Crystals of space group P-3m1 that contain ruthenium: mean nearest-neighbour distance and density

Below are mean nearest-neighbour distance and density for 17 crystals of space group P-3m1 that contain ruthenium, as obtained from calculations with SevenNet-l3i5 in SevenNet.

```
crystal     mean nearest-neighbour distance (Å)  density (g/cm³)
Cs4PtRuF12                                 2.24              4.9
Co2RuSi6                                   2.30              5.3
CoRu2Si6                                   2.36              5.6
Al3CoNiRu                                  2.49              6.7
Al3NiRu2                                   2.56              7.2
Al3CoRu2                                   2.55              7.3
ZrRuN2                                     2.26              7.8
Co3Ni2Ru                                   2.48              9.6
CoRu                                       2.54             10.4
RuMo                                       2.66             10.7
CoRu5                                      2.63             11.5
Ru5Mo                                      2.68             11.6
PdRu                                       2.69             11.6
RhRu2                                      2.66             12.0
RhRu5                                      2.66             12.0
IrRu6                                      2.67             13.5
PtRu2                                      2.68             15.0
```

Of all entries, PdRu shows the largest mean nearest-neighbour distance (2.69 Å) and Cs4PtRuF12 the smallest (2.24 Å). Mean nearest-neighbour distance and density tend to move together here. Crystals with a larger mean nearest-neighbour distance mostly show a higher density. Al3CoNiRu and ZrRuN2 do not follow this tendency. Al3CoNiRu has the larger mean nearest-neighbour distance (2.49 Å against 2.26 Å), but its density is lower (6.7 g/cm³ against 7.8 g/cm³). A second exception is Al3NiRu2 against Co3Ni2Ru: the mean nearest-neighbour distance of Al3NiRu2 is larger (2.56 Å against 2.48 Å), yet its density is lower (7.2 g/cm³ against 9.6 g/cm³).